**Computed values of Young's modulus, Poisson's ratio and elastic constant C11 for crystals of space group I-4m2**

The table below lists the Young's modulus, Poisson's ratio and elastic constant C11 of 12 crystals of space group I-4m2, as I calculated them with LDA in GPAW 26.7.0.

| crystal | Young's modulus (GPa) | Poisson's ratio | C11 (GPa) |
|---|---|---|---|
| CdHg2S3 | 46.4 | 0.39 | 96.46 |
| BeCd2Te2S | 60.6 | 0.33 | 93.29 |
| BeCd2Se3 | 61.2 | 0.34 | 97.53 |
| MgZn2Se3 | 64.2 | 0.33 | 105.97 |
| In3SbAs2 | 67.1 | 0.30 | 96.15 |
| GaIn2SbAs2 | 72.4 | 0.30 | 101.12 |
| Al3Sb2As | 83.3 | 0.26 | 109.28 |
| In2BAsP2 | 91.7 | 0.32 | 124.19 |
| Al3SbAs2 | 93.3 | 0.27 | 125.29 |
| Al2GaSbAs2 | 94.6 | 0.27 | 125.41 |
| Al2InAs2P | 96.6 | 0.29 | 134.18 |
| Si2Ge3Sn | 118.7 | 0.23 | 146.59 |

In this table the highest Young's modulus belongs to Si2Ge3Sn, with 118.7 GPa, and the lowest Young's modulus to CdHg2S3, with 46.4 GPa. The Young's modulus tends to grow with the elastic constant C11, with some exceptions.

One deviation concerns BeCd2Se3 and In3SbAs2: with 97.53 GPa against 96.15 GPa, BeCd2Se3 has the higher elastic constant C11, yet its Young's modulus, 61.2 GPa, is lower than the 67.1 GPa of In3SbAs2. I split the table into the 3 crystals that contain cadmium and the others. The mean Young's modulus is 56.1 GPa for the first group and 86.9 GPa for the second.